### Comparing maximum atomic spin moment and volume per atom across crystals that contain antimony

We calculated the maximum atomic spin moment and volume per atom of 8 crystals that contain antimony with PBE+U. The calculations were run in VASP. The results are in the table. The mean atomic mass is fixed by the formula. The calculations do not change it. These calculations do not show whether all of these crystals can be made. Some of them exist only on paper.

```
crystal      structure  max. spin moment of an atom (μB)  mean atomic mass (u)  volume per atom (Å³)
NiSbO3              R3                              1.79                  45.7                 11.96
Cr3Cu2SbO8        R-3m                              3.02                  38.1                 11.53
Fe2CuSb2O8         P-1                              3.71                  42.1                 13.05
Fe2Sb3O7        Cmc2_1                              3.73                  49.1                 14.21
FeAgSbO4        P4_322                              3.74                  49.9                 13.32
Y2Mn3Sb3O14       C2/m                              4.66                  42.4                 12.43
Gd2CrSbO7         Imma                              6.84                  54.6                 12.77
Gd3Ni3Sb4         Fdd2                              6.92                 113.5                 21.75
```

The largest maximum atomic spin moment belongs to Gd3Ni3Sb4, with 6.92 μB. The smallest maximum atomic spin moment belongs to NiSbO3, with 1.79 μB. There is a trend in the table. Crystals with a higher mean atomic mass tend to have a larger maximum atomic spin moment. An exception is NiSbO3. Its mean atomic mass is higher than that of Fe2CuSb2O8, at 45.7 u against 42.1 u. Its maximum atomic spin moment is smaller, though, at 1.79 μB against 3.71 μB.